Here, 11 elemental crystals are listed with their density and mean nearest-neighbour distance. Each value was computed with N12 in VASP.

| crystal | density (g/cm³) | mean nearest-neighbour distance (Å) |
|---|---|---|
| Au (fcc) | 18.83 | 2.9067 |
| Pt (fcc) | 21.35 | 2.7788 |
| C (diamond) | 3.62 | 1.5299 |
| Pt (P6_3/mmc) | 21.30 | 2.7603 |
| Ru (hcp) | 12.52 | 2.6339 |
| Pt (Cmcm) | 21.21 | 2.7293 |
| Pt (bcc) | 21.12 | 2.7111 |
| Ge (P6_3/mmc) | 5.28 | 2.4534 |
| Pd (hcp) | 11.88 | 2.7376 |
| Si (diamond) | 2.42 | 2.3214 |
| Rh (fcc) | 12.51 | 2.6835 |

The columns for density and mean nearest-neighbour distance show a trend. The mean nearest-neighbour distance mostly increases as the density increases. Comparing Pt (P6_3/mmc) and Au shows an exception. The density is higher for Pt (P6_3/mmc) (21.30 g/cm³) than for Au (18.83 g/cm³). The mean nearest-neighbour distance, however, is smaller for Pt (P6_3/mmc) (2.7603 Å) than for Au (2.9067 Å).